We calculated the band gap, ionisation energy, mean nearest-neighbour distance and surface energy of 9 films that contain sulfur with AM05 in SIESTA 5.4.2. The table gives the values.

```
crystal	crystal structure	film	band gap (eV)	ionisation energy (eV)	mean nearest-neighbour distance (Å)	surface energy (J/m²)
KYS2(11-20)	R-3m	4.0 Å	3.18	5.10	2.73	0.53
MgS(001)	rock salt	7.8 Å	2.65	5.37	2.56	0.52
Cd2SeS(11-20)	P3m1	4.2 Å	2.52	6.05	2.50	0.26
Zn3Cd2S5(11-20)	R3m	7.8 Å	2.44	6.19	2.34	0.38
Na4SeS(101)	P4/mmm	11.5 Å	2.42	3.73	2.86	0.24
ZnHgS2(11-20)	R3m	5.9 Å	1.89	5.60	2.35	0.37
Cd3TeSeS(010)	Cm	6.5 Å	1.75	5.54	2.58	0.32
NaBiSeS(11-20)	R3m	8.2 Å	1.68	4.63	2.69	0.43
Hg2TeS(11-20)	R3m	8.8 Å	0.99	5.11	2.58	0.16
```

The ionisation energy and the mean nearest-neighbour distance mostly ran in opposite directions: crystals with a higher ionisation energy generally showed a smaller mean nearest-neighbour distance. The tendency did not hold for KYS2(11-20) and NaBiSeS(11-20). Although the ionisation energy of KYS2(11-20) was higher (5.10 eV, compared with 4.63 eV), its mean nearest-neighbour distance came out larger (2.73 Å, compared with 2.69 Å). Among the crystals in the table, 3 contain cadmium. Their mean ionisation energy came to 5.93 eV, while the remaining crystals averaged 4.92 eV.